Density, density of states near the Fermi level and formation energy were calculated for 10 crystals of space group Cmcm with PBEsol in GPAW and are collected below.

```
crystal  density (g/cm³)  DOS within 0.2 eV of the Fermi level (states/eV per atom)  formation energy (eV/atom)
RhRu2              12.61                                                        0.8                     −0.0071
CsGe                4.46                                                        0.6                     −0.1168
Ni2AuSn            12.57                                                        0.5                     −0.1504
LiBi2               8.79                                                        0.4                     −0.2004
NiHS2               3.71                                                        0.3                     −0.2689
HfSi2               8.13                                                        0.2                     −0.6577
SnH4                4.01                                                        0.1                      0.1573
PbH4                6.16                                                        0.1                      0.1456
GeH4                3.24                                                        0.1                      0.2675
SiH4                1.57                                                        0.1                      0.3598
```

Where the density of states near the Fermi level is higher, the density is mostly higher too. Exception: NiHS2 has the higher density of states near the Fermi level (0.3 states/eV per atom vs 0.1 states/eV per atom for PbH4), but its density is lower (3.71 g/cm³ vs 6.16 g/cm³). Down the group, density rises at each step: SiH4 1.57 g/cm³, GeH4 3.24 g/cm³, SnH4 4.01 g/cm³, PbH4 6.16 g/cm³. Mean density: 3.74 g/cm³ for the 5 crystals that contain hydrogen, 9.31 g/cm³ for the others. Range of density: from 1.57 g/cm³ for SiH4 to 12.61 g/cm³ for RhRu2.